For 7 crystals of space group P-3m1 that contain oxygen I computed formation energy and minimum direct gap at the r2SCAN+rVV10 level in VASP. The table gives the values.

```
crystal	formation energy (eV/atom)	minimum direct gap (eV)
NiPtO4	-0.6742	0.6
Ce2HfO6	-3.8209	1.9
Ce2ZrO6	-3.7992	2.1
Ce2TiO6	-3.5298	1.3
In2Ge2O5	-1.2054	0.6
Y2Ge2O5	-2.3074	1.0
Sc2Ge2O5	-2.3119	1.1
```

The formation energy and the minimum direct gap tend to move in opposite directions: a higher formation energy usually comes with a smaller minimum direct gap. An exception is Ce2ZrO6: its formation energy (−3.7992 eV/atom) is higher than that of Ce2HfO6 (−3.8209 eV/atom), yet its minimum direct gap (2.1 eV) is larger than that of Ce2HfO6 (1.9 eV).

Down the group, the formation energy drops from one member to the next: Ce2TiO6 −3.5298 eV/atom, Ce2ZrO6 −3.7992 eV/atom, Ce2HfO6 −3.8209 eV/atom. The largest value of formation energy in this set, −0.6742 eV/atom, is that of NiPtO4. The smallest, −3.8209 eV/atom, is that of Ce2HfO6.